**Density of states near the Fermi level and change in volume per atom across point defects in crystals that contain hafnium**

Here are 13 point defects in crystals that contain hafnium, each with its density of states near the Fermi level and change in volume per atom. The numbers come from calculations with r2SCAN, run in VASP.

```
crystal     crystal structure                      defect  DOS within 0.4 eV of the Fermi level (states/eV per atom)  change in volume (%)
HfTiN2                   Pmmn  Pb-doped, cell of 32 atoms                                                      0.322                  4.43
ZrHfTi2Si8                 Pm  Ta-doped, cell of 24 atoms                                                      0.311                  0.15
Zr4HfTiN6                  Cm   S-doped, cell of 36 atoms                                                      0.303                  2.91
ZrHfN2                 P4/mmm   H-doped, cell of 32 atoms                                                      0.290                 -0.08
Zr2HfCN2                 P3m1   H-doped, cell of 24 atoms                                                      0.279                  0.04
HfMoN2                  P-6m2                    11.1% Zr                                                      0.259                  0.26
Hf2TaNbC4                C2/m                       25% Y                                                      0.259                  2.95
Zr3HfN4                 P-6m2   B-doped, cell of 32 atoms                                                      0.258                  1.24
HfTaC2                 P4/mmm   O-doped, cell of 32 atoms                                                      0.247                  0.27
Hf4CN3                   Cmmm                    12.5% Zr                                                      0.247                  0.65
HfNb5N6                 P-6m2                     16.7% O                                                      0.239                  0.70
Hf3CN2                   C2/c   F-doped, cell of 36 atoms                                                      0.238                  0.97
HfWN2                     P-6                    11.1% Mo                                                      0.146                 -0.06
```

For this set of crystals, the density of states near the Fermi level does not track the change in volume per atom. Among the crystals, 3 contain titanium. Their mean density of states near the Fermi level is 0.312 states/eV per atom, compared with 0.246 states/eV per atom for the others.